**Band gaps of crystals that contain sulfur from calculation**

Using the unnamed code with HSEsol, the band gaps were calculated for 7 crystals that contain sulfur, and the table below presents them side by side. It should be kept in mind that the geometries come from a prior relaxation with r2SCAN+D3(BJ). The column for mean atomic mass stands apart from the rest, because it is determined by the formula rather than obtained from the calculations.

```
crystal   structure  band gap (eV)  mean atomic mass (u)
BiS2           C2/m           1.60                  91.0
AsS2           C2/m           1.57                  46.3
W2MoSeS5         Cm           1.47                  78.1
MoS2       P6_3/mmc           1.41                  53.4
PS2            C2/m           1.34                  31.7
SnS2       P6_3/mmc           0.88                  60.9
TaS2            R3m           0.00                  81.7
```

For this set of crystals, the mean atomic mass and the band gap vary largely independently of one another.